## Point defects in crystals that contain hafnium: maximum atomic spin moment, change in volume per atom and distance to the site's neighbours

The maximum atomic spin moment, change in volume per atom and distance to the site's neighbours were calculated for 9 point defects in crystals that contain hafnium. The method is PBEsol. The program is VASP.

| crystal | crystal structure | defect | max. spin moment of an atom (μB) | change in volume (%) | mean distance to neighbours (Å) |
|---|---|---|---|---|---|
| HfSiC2 | P3m1 | Nb-doped, cell of 48 atoms | 0.1 | −0.484 | 2.04 |
| HfTiO4 | I4_1md | Nb-doped, cell of 36 atoms | 0.2 | 1.142 | 2.00 |
| HfTi2SiO8 | Pm | 6.25% F | 0.3 | 1.555 | 2.16 |
| Zr2HfTiO8 | P2 | 4.17% As | 0.3 | 1.616 | 2.55 |
| ZrHf2TiO8 | Pm | 6.25% N | 0.4 | 0.474 | 2.41 |
| Zr3HfO8 | Amm2 | 6.25% N | 0.4 | 0.708 | 2.45 |
| HfCdB2O6 | R-3 | Ag-doped, cell of 40 atoms | 0.4 | −0.230 | 2.33 |
| ZrHfSi2O8 | P-4m2 | 6.25% N | 0.5 | 0.212 | 1.91 |
| HfTiV2O8 | Pm | 12.5% Cl | 1.6 | 4.151 | 2.35 |

The largest value of the maximum atomic spin moment is 1.6 μB, for HfTiV2O8 with 12.5% Cl. The smallest is 0.1 μB, for Nb-doped HfSiC2. In this table, the maximum atomic spin moment does not follow the change in volume per atom in any clear way.